We calculated the maximum atomic spin moments for 16 crystals that contain palladium with LAK in VASP 6.6.1. The results are given in the table. All crystal structures had been relaxed beforehand with PBEsol. The mean atomic mass in the table was not a result of the calculations but followed directly from the formula.

```
crystal,structure,mean atomic mass (u),max. spin moment of an atom (μB)
Co3Ni3Pd,R3,65.6,2.01
MnFe2CoNi2Pd2,Pmmm,69.5,3.73
FeNi2Pd,Pmm2,69.9,3.40
FeCo2Pd,P-6m2,70.0,2.97
Fe2Ni3Pd3,Pm,75.9,3.08
Fe2Co3Pd3,P-4m2,76.0,3.32
PdRuSi,P-62m,78.5,0.70
MnPd,CsCl type,80.7,4.11
Fe2Ni4PdPt,Pmm2,81.0,3.38
FePd,R-3m,81.1,3.18
CePd2Si2,I4/mmm,81.8,0.76
MnPd2,Pnma,89.3,4.12
Fe2Ni2Pd3Pt,Amm2,92.9,3.45
InFeAgPd,F-43m,96.2,3.31
Fe2Ni2PdPt3,Pmmm,115.1,3.48
Co3PdPt3,R3,124.1,2.20
```

Sorting the crystals by mean atomic mass left their maximum atomic spin moment values in no recognisable order. Reading down the column, we found the largest maximum atomic spin moment for MnPd2 (4.12 μB) and the smallest maximum atomic spin moment for PdRuSi (0.70 μB).